## Calculated maximum gap near the Fermi level and maximum atomic spin moment of point defects in crystals that contain bromine

The table lists the maximum gap near the Fermi level and maximum atomic spin moment of 16 point defects in crystals that contain bromine, calculated with HSE06@PBE in GPAW. Structural relaxation was performed with PBE before the property calculations.

| crystal | crystal structure | defect | max. gap near the Fermi level (eV) | max. spin moment of an atom (μB) |
|---|---|---|---|---|
| Cs2ZnBr4 | Pnma | Te-doped, cell of 28 atoms | 1.961 | 0.346 |
| CsK3Br4 | Im-3m | Te-doped, cell of 32 atoms | 2.607 | 0.335 |
| Cs2Rb2BrCl3 | Pmm2 | 8.33% Te, +0.8% biaxial strain in the (100) plane | 2.880 | 0.332 |
| Li4BrCl3 | Cmmm | Te-doped, cell of 32 atoms | 3.749 | 0.320 |
| Li4Br3Cl | Pm-3m | Te-doped, cell of 32 atoms | 3.458 | 0.319 |
| BeBr2 | P3_121 | Au-doped, cell of 27 atoms | 3.546 | 0.310 |
| KNaBr2F8 | I422 | Br interstitial, cell of 25 atoms | 2.160 | 0.304 |
| Cs3Sb2Br9 | P-3m1 | H interstitial, cell of 29 atoms | 1.066 | 0.279 |
| Na6BrCl5 | Cmmm | Pb-doped, cell of 24 atoms | 3.861 | 0.211 |
| Li2BrCl | P4/mmm | Li interstitial, cell of 33 atoms | 4.920 | 0.058 |
| CsLiBr2 | P4/nmm | Br vacancy (6-fold site), cell of 31 atoms | 3.800 | 0.023 |
| NaLiBrCl | R3m | Br vacancy, cell of 27 atoms | 4.137 | 0.022 |
| BaBrCl | P4/nmm | Br vacancy, cell of 23 atoms | 4.303 | 0.018 |
| LiBr | I4/mmm | Br vacancy, +2% biaxial strain in the (001) plane, cell of 31 atoms | 3.987 | 0.014 |
| K3BrCl2 | P-3m1 | Br vacancy, cell of 35 atoms | 4.496 | 0.006 |
| K5Br2Cl3 | C2/m | Br vacancy, cell of 29 atoms | 4.353 | 0.006 |

For Te-doped Li4BrCl3 and the Br vacancy in CsLiBr2, maximum gap near the Fermi level agrees closely (3.749 eV against 3.800 eV), but maximum atomic spin moment does not (0.320 μB against 0.023 μB). A larger maximum gap near the Fermi level is mostly accompanied by a smaller maximum atomic spin moment. For Cs2Rb2BrCl3 with 8.33% Te and the H interstitial in Cs3Sb2Br9 the trend does not hold: Cs2Rb2BrCl3 with 8.33% Te has the larger maximum gap near the Fermi level (2.880 eV, 1.066 eV for the H interstitial in Cs3Sb2Br9), and its maximum atomic spin moment of 0.332 μB is larger than the 0.279 μB of the H interstitial in Cs3Sb2Br9. The Li interstitial in Li2BrCl and the Br vacancy in LiBr also depart from the trend. The Li interstitial in Li2BrCl has the larger maximum gap near the Fermi level (4.920 eV against 3.987 eV), but its maximum atomic spin moment is larger than that of the Br vacancy in LiBr (0.058 μB against 0.014 μB).